### Band gap and lattice parameter a in crystals of the NiAs type

For 6 crystals of the NiAs type, band gap and lattice parameter a were calculated with PBEsol, using the unnamed code. The results are collected below. The mean atomic masses were not computed but derived from the formulas.

```
crystal  band gap (eV)  mean atomic mass (u)  a (Å)
TlF               1.90                 111.7  3.752
BaO               2.21                  76.7  3.772
NiSb              0.00                  90.2  3.917
NiBi              0.00                 133.8  4.107
BiRh              0.00                 155.9  4.111
TlCl              1.77                 119.9  4.347
```

At 4.347 Å, the lattice parameter a of TlCl is the largest in the table. At 3.752 Å, that of TlF is the smallest. Lattice parameter a and mean atomic mass mostly change together, with larger lattice parameters a going along with higher mean atomic masses.

Compare BaO and TlF. With 3.772 Å, the lattice parameter a of BaO is larger than the 3.752 Å of TlF, yet its mean atomic mass, 76.7 u, is lower than 111.7 u. Similar lattice parameter a does not mean similar mean atomic mass: TlF and BaO have lattice parameters a of 3.752 Å and 3.772 Å, yet mean atomic masses of 111.7 u and 76.7 u.